For 7 films with (10-10) faces, we calculated the band gap and ionisation energy with r2SCAN+rVV10, using VASP 6.6.1. The results are given below. Prior to these calculations, the structures were relaxed with r2SCAN.

```
crystal           crystal structure              film  band gap (eV)  ionisation energy (eV)
GaSb(10-10)                wurtzite            15.2 Å           0.61                     4.6
SiGe(10-10)                  P6_3mc  13.6 Å, H-capped           0.79                     4.5
ScAl2GaO6(10-10)              P-3m1            10.9 Å           2.96                     6.3
HgSe(10-10)                  P3_121             6.2 Å           1.26                     5.7
Mg4PBr5(10-10)                P-62m            20.4 Å           2.69                     5.7
InAs(10-10)                wurtzite            14.9 Å           0.69                     5.1
CdTe(10-10)                wurtzite             4.0 Å           2.12                     5.6
```

Crystals with a higher ionisation energy tend to have a larger band gap as well. The trend does not hold for GaSb(10-10) and SiGe(10-10). Although the ionisation energy of GaSb(10-10) is higher (4.6 eV compared with 4.5 eV), its band gap is smaller, at 0.61 eV against 0.79 eV. The band gap spans from 0.61 eV for GaSb(10-10) to 2.96 eV for ScAl2GaO6(10-10).